**Computed electron affinity and band gap of films with (11-20) faces**

Using the unnamed code with PBEsol, we calculated the electron affinity and band gap of 11 films with (11-20) faces, and the results are collected in the table.

```
crystal,crystal structure,film,electron affinity (eV),band gap (eV)
KBrO3(11-20),R3m,14.8 Å,2.59,3.88
AlInAsP(11-20),R3m,8.1 Å,4.09,1.26
ScZn2Te3H(11-20),P-6m2,5.8 Å,4.52,0.64
ScZnGaO4(11-20),R3m,8.2 Å,3.40,2.53
Hf2CN4(11-20),P-3m1,7.0 Å,2.97,2.09
AlGaInP3(11-20),P3m1,5.9 Å,4.96,0.52
MgZn4SeS4(11-20),R3m,5.8 Å,3.51,2.39
Si(11-20),P6_3/mmc,"11.5 Å, H-capped",3.55,1.06
ZnHg4Te4Se(11-20),R3m,6.7 Å,4.19,0.85
Si3Ge(11-20),R3m,"9.7 Å, H-capped",3.65,0.92
CoAs2O6(11-20),P-31m,7.2 Å,5.92,0.20
```

Band gap and electron affinity tend to move in opposite directions here: where the band gap is larger, the electron affinity is usually smaller. AlInAsP(11-20) and Si(11-20) run against this tendency: AlInAsP(11-20) has the larger band gap of the two (1.26 eV against 1.06 eV), yet its electron affinity is larger (4.09 eV against 3.55 eV). Of the entries, 3 contain oxygen. Their mean band gap is 2.20 eV, against 1.22 eV for the remainder. Among all entries, KBrO3(11-20) shows the largest band gap (3.88 eV) and CoAs2O6(11-20) the smallest (0.20 eV).